We calculated change in volume per atom, maximum gap near the Fermi level and distance to the site's neighbours for 8 chlorine-doped crystals that contain selenium with rev-vdW-DF2, using VASP 6.6.1. The table gives the results.

| crystal | crystal structure | defect | change in volume (%) | max. gap near the Fermi level (eV) | mean distance to neighbours (Å) |
|---|---|---|---|---|---|
| WSeS | P-6m2 | Cl-doped, cell of 24 atoms | 0.3 | 0.57 | 2.553 |
| Ga2TeSe | R3m | Cl-doped, −1.2% biaxial strain in the (0001) plane, cell of 28 atoms | −0.2 | 0.45 | 2.619 |
| Mo4Se7S | Pm | Cl-doped, cell of 24 atoms | −0.9 | 0.58 | 2.527 |
| Sn2SeS3 | P3m1 | Cl-doped, cell of 36 atoms | 0.3 | 0.27 | 2.792 |
| WMoSe4 | Pmma | Cl-doped, cell of 24 atoms | −1.0 | 0.66 | 2.522 |
| MoTeSe | P-6m2 | Cl-doped, cell of 24 atoms | 0.1 | 0.42 | 2.544 |
| W2Mo2Te5Se3 | P3m1 | Cl-doped, cell of 36 atoms | −1.4 | 0.44 | 2.488 |
| W3MoSe5S3 | P3m1 | Cl-doped, cell of 36 atoms | −0.7 | 0.58 | 2.509 |

In most cases, the distance to the site's neighbours increases as the change in volume per atom does. The trend does not hold for Cl-doped WSeS and Cl-doped Ga2TeSe. With 0.3 % against −0.2 %, the change in volume per atom of Cl-doped WSeS is larger, while its distance to the site's neighbours, 2.553 Å against 2.619 Å, is smaller.

Of the crystals listed, 5 contain molybdenum. Their mean distance to the site's neighbours is 2.518 Å, compared with 2.655 Å for the others. Cl-doped Sn2SeS3 has the largest distance to the site's neighbours in the table, 2.792 Å. The smallest distance to the site's neighbours, 2.488 Å, belongs to Cl-doped W2Mo2Te5Se3.